## Computed gap between filled and empty levels and maximum shift of a host atom of point defects in crystals that contain aluminium

For 12 point defects in crystals that contain aluminium, we calculated the gap between filled and empty levels and maximum shift of a host atom with PBEsol in VASP, and the results are collected below.

```
crystal      crystal structure                                                                 defect  gap between filled and empty levels (eV)  max. shift of a host atom (Å)
Al3In2As5                 Imm2                            As vacancy (next to 4 Al), cell of 29 atoms                                      0.00                            0.5
ScAlGa3InN6                 R3                    N vacancy (next to 3 Ga and 1 Sc), cell of 23 atoms                                      0.00                            0.2
InAlN2                   I-42d                                      In interstitial, cell of 33 atoms                                      0.00                            1.2
AlBN2                     P3m1  B vacancy, −1.6% biaxial strain in the (0001) plane, cell of 35 atoms                                      0.00                            0.4
LiAlO2                P4_12_12                                    Li-on-Al antisite, cell of 32 atoms                                      0.03                            0.2
MnAlInO4                  Imma                                       O interstitial, cell of 29 atoms                                      0.47                            0.8
AlIn3N4                     Pm                      Al-on-In antisite (site 2 of 3), cell of 32 atoms                                      0.55                            0.2
GaAl3N4                  P-43m                                           Ga vacancy, cell of 31 atoms                                      0.59                            0.2
Al3In2As3P2                R3m                       P-on-As antisite (site 2 of 3), cell of 30 atoms                                      0.88                            0.1
AlGaAsP                   P3m1                                     P-on-As antisite, cell of 36 atoms                                      1.05                            0.1
Al2Ga4As3P3                 Pm                      Ga-on-Al antisite (site 2 of 2), cell of 24 atoms                                      1.11                            0.0
Al2GaInO6                   Cm                             O vacancy (next to 3 Al), cell of 29 atoms                                      1.37                            0.2
```

Crystals with a larger maximum shift of a host atom mostly show a smaller gap between filled and empty levels, with some exceptions. One exception is the O interstitial in MnAlInO4 against the N vacancy in ScAlGa3InN6: the O interstitial in MnAlInO4 has the larger maximum shift of a host atom (0.8 Å against 0.2 Å), yet its gap between filled and empty levels is larger, at 0.47 eV compared with 0.00 eV. Taking only the 3 crystals that contain phosphorus, the mean gap between filled and empty levels is 1.01 eV. For the others it is 0.33 eV.